**Crystals that contain sulfur: Young's modulus and volume per atom**

The table lists Young's modulus and volume per atom for 11 crystals that contain sulfur, calculated with PBEsol+D3 in SIESTA.

```
crystal    structure  Young's modulus (GPa)  volume per atom (Å³)
In2SeS        P6_3mc                     47                 26.94
AlAgS2         I-42d                     51                 20.40
ZnS         wurtzite                     83                 18.74
Zn4SO3         P-43m                    108                 13.26
Al2AgAuS4        I-4                     40                 20.27
Li2S            Pnma                     76                 13.66
Zn4S3O         P-43m                     92                 17.02
Al4Se3S         P3m1                     54                 23.54
Ca6Si2SO        C2/m                     63                 23.24
MgCdS2           R3m                     45                 23.47
LiInS2          R-3m                    102                 18.11
```

In2SeS tops the table in volume per atom with 26.94 Å³, while Zn4SO3 comes last with 13.26 Å³. The Young's modulus and the volume per atom tend to move in opposite directions: a higher Young's modulus usually comes with a smaller volume per atom. The tendency does not hold for Al4Se3S and Al2AgAuS4. The Young's modulus of Al4Se3S is higher, at 54 GPa against 40 GPa, but its volume per atom is larger: 23.54 Å³ against 20.27 Å³. Of the crystals in the table, 3 contain zinc. Their mean volume per atom is 16.34 Å³, and that of the others is 21.20 Å³.